Exercise: density and band gap for a set of crystals that contain sulfur

Consider the following 16 crystals that contain sulfur. Their density and band gap were calculated using the unnamed code at the PBE+D3(BJ) level, and the results are given in the table. Band gaps calculated with PBE+D3(BJ) are usually smaller than measured ones.

```
crystal,density (g/cm³),band gap (eV)
MgH14C2S2N2O10 (P1),1.67,5.0
MgS (wurtzite),2.10,3.6
Li2S (antifluorite),1.77,3.3
BeS (zinc blende),2.44,3.1
AsPH8C4S2O (P-1),2.09,3.0
MgS (rock salt),2.73,2.9
GeS (GeS type),4.07,1.2
CdS (zinc blende),4.79,1.1
SnS (Pnma),5.27,0.8
MoS2 (P1),5.15,0.8
PbS (C2/m),7.61,0.3
PCS4 (P6/mmm),2.30,0.0
YPt2S4 (P-3m1),7.78,0.0
CS2 (P4/mmm),3.25,0.0
MnS (zinc blende),4.85,0.0
ZrS (rock salt),5.93,0.0
```

Of all the crystals listed, YPt2S4 has the highest density (7.78 g/cm³) and MgH14C2S2N2O10 the lowest (1.67 g/cm³). Crystals with a higher density tend, on the whole, to have a smaller band gap. Compare CdS with PCS4: CdS has the higher density, 4.79 g/cm³ as against 2.30 g/cm³, and yet its band gap (1.1 eV) is larger than that of PCS4 (0.0 eV). If we group together the 3 crystals that contain magnesium, their densities average 2.17 g/cm³. The other crystals average 4.41 g/cm³.